## Computed densities of states near the Fermi level, crystals of space group I4/mmm

For 12 crystals of space group I4/mmm I calculated the densities of states near the Fermi level with r2SCAN+rVV10, using VASP. The results are in the table. The geometries come from an earlier relaxation with r2SCAN. The mean atomic mass needs no calculation beyond the formula itself.

\begin{tabular}{lrr}
\hline
crystal & DOS within 0.2 eV of the Fermi level (states/eV per atom) & mean atomic mass (u) \\
\hline
MoGe2 & 0.155 & 80.40 \\
Cd3Te2S & 0.176 & 104.08 \\
Al3Ru2 & 0.241 & 56.62 \\
CdCu2S2 & 0.277 & 60.72 \\
Al4Cu & 0.321 & 34.29 \\
Pb4CI4 & 0.323 & 149.82 \\
SrCd2Ge2 & 0.373 & 91.54 \\
YNi2B2C & 0.483 & 39.99 \\
Nb2Se5 & 0.499 & 82.95 \\
Ti2VN3 & 0.521 & 31.45 \\
SrPd2Ge2 & 0.522 & 89.14 \\
Zr3Ag & 1.153 & 95.39 \\
\hline
\end{tabular}

In this set, knowing the mean atomic mass of a crystal tells me little about its density of states near the Fermi level. Of all entries, Zr3Ag comes out with the highest density of states near the Fermi level (1.153 states/eV per atom). The lowest density of states near the Fermi level is that of MoGe2, at 0.155 states/eV per atom.